This table collects calculated minimum direct gaps for 11 crystals of space group C2/m, obtained with LDA as implemented in ABINIT 10.8.3. Before these calculations, all structures had been relaxed with PBE. The mean atomic mass is not a result of the calculations but follows directly from the formula.

```json
[
  {"crystal": "K4LiAlF8", "mean atomic mass (u)": 24.4, "minimum direct gap (eV)": 5.467},
  {"crystal": "Al2O3", "mean atomic mass (u)": 20.4, "minimum direct gap (eV)": 4.677},
  {"crystal": "K4LiGaF8", "mean atomic mass (u)": 27.5, "minimum direct gap (eV)": 4.516},
  {"crystal": "Sc2O3", "mean atomic mass (u)": 27.6, "minimum direct gap (eV)": 4.319},
  {"crystal": "K4LiInF8", "mean atomic mass (u)": 30.7, "minimum direct gap (eV)": 3.938},
  {"crystal": "TiO2", "mean atomic mass (u)": 26.6, "minimum direct gap (eV)": 2.878},
  {"crystal": "ZrTiO4", "mean atomic mass (u)": 33.8, "minimum direct gap (eV)": 2.844},
  {"crystal": "Ga2O3", "mean atomic mass (u)": 37.5, "minimum direct gap (eV)": 1.918},
  {"crystal": "Sr2HfPbO6", "mean atomic mass (u)": 65.7, "minimum direct gap (eV)": 1.851},
  {"crystal": "Li2CoRhO4", "mean atomic mass (u)": 30.0, "minimum direct gap (eV)": 0.835},
  {"crystal": "In2O3", "mean atomic mass (u)": 55.5, "minimum direct gap (eV)": 0.650}
]
```

Of all entries, K4LiAlF8 has the largest minimum direct gap (5.467 eV) and In2O3 the smallest (0.650 eV). Across the table, minimum direct gap and mean atomic mass tend to move in opposite directions: where the minimum direct gap is larger, the mean atomic mass is mostly lower. Compared with TiO2, Sc2O3 has the larger minimum direct gap (4.319 eV against 2.878 eV), but its mean atomic mass, 27.6 u, is higher than the 26.6 u of TiO2. The minimum direct gap falls steadily along Al2O3 4.677 eV, Ga2O3 1.918 eV, In2O3 0.650 eV, where a single element is replaced by the next one down its group.